For this part of the report we calculated the Debye temperature, formation energy and Young's modulus of 15 crystals that contain gallium using PET-OMAD-S in UPET 0.3.1, and the results are collected in the table.

```
crystal	structure	elastic Debye temperature (K)	formation energy (eV/atom)	Young's modulus (GPa)
Al4GaInAs4P2	Pmm2	349.0	-0.3965	90
GaInB2N4	P3m1	581.2	-0.2467	208
Ga7AsN6	R3m	445.7	-0.4270	156
Ga7Sb6As	R3m	242.1	-0.1389	69
GaBPN	P3m1	719.6	-0.4804	268
Ga3InSb3As	P3m1	221.2	-0.1088	60
Ga2In3As3P2	R3m	276.6	-0.2344	78
GaBi	zinc blende	151.8	0.0566	40
Al2Ga5Bi3As4	R3m	227.1	-0.1035	64
Y2Sc2GaN5	R3m	588.5	-1.5575	239
GaCu6Pb	Pmm2	260.9	0.0552	94
Ga4Sb3P	Amm2	259.3	-0.1468	74
Sc4GaN5	C2/m	788.7	-1.6867	335
Ga4AsPN2	P-42m	462.4	-0.2260	167
Ga3Cu2	P-3m1	164.8	-0.0598	31
```

The Young's modulus ranges from 31 GPa for Ga3Cu2 up to 335 GPa for Sc4GaN5. Crystals with a higher Young's modulus mostly also have a higher Debye temperature. GaBi and Ga3Cu2 depart from this pattern. The Young's modulus is higher for GaBi (40 GPa) than for Ga3Cu2 (31 GPa), yet the Debye temperature of GaBi, at 151.8 K, is lower than the 164.8 K found for Ga3Cu2. It is worth remembering that some of these crystals exist only on paper, and calculations of this kind do not show which ones can be made.